# Status of the mean nearest-neighbour distance and surface energy calculations for films with (110) faces

This report covers 7 films with (110) faces. For each of them I calculated the mean nearest-neighbour distance and surface energy with PET-MAD-S 1.6 in UPET 0.3.1, and the table gives the values.

| crystal | crystal structure | film | mean nearest-neighbour distance (Å) | surface energy (J/m²) |
|---|---|---|---|---|
| CaV2O6(110) | C2/m | 13.8 Å | 1.755 | 0.6 |
| ZnTe(110) | zinc blende | 19.3 Å | 2.622 | 0.4 |
| PtW(110) | P4/mmm | 11.6 Å | 2.650 | 3.0 |
| Rb2BrCl(110) | P4/mmm | 5.8 Å | 3.359 | 0.2 |
| AlAs(110) | zinc blende | 6.1 Å | 2.433 | 0.9 |
| InP(110) | zinc blende | 8.3 Å | 2.525 | 0.7 |
| CuCl(110) | zinc blende | 9.4 Å | 2.262 | 0.1 |

Rb2BrCl(110) comes out with the largest mean nearest-neighbour distance in the table, 3.359 Å, while the smallest mean nearest-neighbour distance, 1.755 Å, belongs to CaV2O6(110). In this table, the surface energy and the mean nearest-neighbour distance show no clear connection.